We look at 8 crystals of three elements. The table gives their Poisson's ratio and volume per atom. The values were calculated in UPET with PET-OMat-S.

```
crystal	structure	Poisson's ratio	volume per atom (Å³)
Ga3As2P	I-4m2	0.2384	22.8
FeCo4Ni4	I4/mmm	0.2949	10.9
ZrHf4N5	Immm	0.2728	11.7
WMo3N4	P-6m2	0.3301	10.1
Sr3AlN3	P6_3/m	0.2502	19.6
Ta3ZnGa	Cmmm	0.2685	16.7
FeCo2Ni2	I4/mmm	0.3347	11.0
Hf3Ta5N8	Pmm2	0.2805	11.1
```

Of all the crystals, Ga3As2P has the largest volume per atom. It is 22.8 Å³. At the other end stands WMo3N4, with 10.1 Å³. Sort the crystals by Poisson's ratio. The volume per atom then mostly falls. So a higher Poisson's ratio tends to mean a smaller volume per atom. FeCo2Ni2 has a higher Poisson's ratio than FeCo4Ni4 (0.3347 against 0.2949). Yet its volume per atom is larger: 11.0 Å³ against 10.9 Å³.